Results for band gap and mean nearest-neighbour distance of crystals that contain oxygen

Below, 14 crystals that contain oxygen are listed together with their band gap and mean nearest-neighbour distance, which were obtained from LDA+U calculations in VASP.

| crystal | structure | band gap (eV) | mean nearest-neighbour distance (Å) |
|---|---|---|---|
| LaCo3B4O12 | R32 | 2.08 | 1.4889 |
| MoO3 | P6/mmm | 0.28 | 1.8836 |
| ScMn2BiO6 | R3 | 0.38 | 2.0002 |
| Zr3TiO8 | C222 | 3.15 | 2.0047 |
| NbO2 | P4_2/mnm | 0.00 | 2.0179 |
| TaZnSbO6 | F-43m | 0.00 | 2.0235 |
| NiO | R-3m | 2.79 | 2.0248 |
| ScNbPb2O6 | Amm2 | 2.32 | 2.0305 |
| ScTaPb2O6 | Amm2 | 2.57 | 2.0337 |
| ZrO2 | I4_1/amd | 3.89 | 2.0541 |
| SrCeAlO4 | I4mm | 0.00 | 2.0547 |
| HfO2 | P4_2/mnm | 3.87 | 2.0604 |
| MnO | R-3m | 1.88 | 2.1839 |
| BaSnO3 | cubic perovskite | 0.98 | 2.2227 |

No clear relation between the band gap and the mean nearest-neighbour distance is seen in this table.

These calculations do not establish that all of the crystals can be made. Some of them exist only on paper.